We calculated formation energy and mean nearest-neighbour distance for 9 crystals that contain selenium with PBEsol in GPAW, and the results are collected in the table below. Unlike the other columns, mean atomic mass follows from the chemical formula alone.

| crystal | mean atomic mass (u) | formation energy (eV/atom) | mean nearest-neighbour distance (Å) |
|---|---|---|---|
| NiPb2TeSe2 (P3m1) | 126.44 | -0.279 | 2.74 |
| Ge2Bi2Te4Se (Cm) | 128.07 | -0.119 | 2.85 |
| Co5CuSe8 (F-43m) | 70.71 | -0.345 | 2.30 |
| Sc2GaInSe6 (P-6m2) | 74.83 | -0.907 | 2.62 |
| Sn3Te2Se (I4/mmm) | 115.05 | -0.316 | 3.02 |
| TaNbSe5 (Pm) | 95.53 | -0.379 | 2.49 |
| Cd4Te2SeS (P2/m) | 101.98 | -0.351 | 2.82 |
| Cr2Se3 (R-3) | 68.18 | -0.504 | 2.48 |
| ZrSnSe2S2 (Cc) | 72.00 | -0.879 | 2.56 |

In most cases a larger mean nearest-neighbour distance goes along with a higher mean atomic mass. The trend breaks for Sc2GaInSe6 and TaNbSe5. With 2.62 Å against 2.49 Å, the mean nearest-neighbour distance of Sc2GaInSe6 is larger, while its mean atomic mass of 74.83 u is lower than the 95.53 u of TaNbSe5. The mean nearest-neighbour distance is largest for Sn3Te2Se, at 3.02 Å, and smallest for Co5CuSe8, at 2.30 Å. TaNbSe5 and Cr2Se3 have nearly the same mean nearest-neighbour distance (2.49 Å and 2.48 Å), but their values for mean atomic mass differ clearly: 95.53 u against 68.18 u.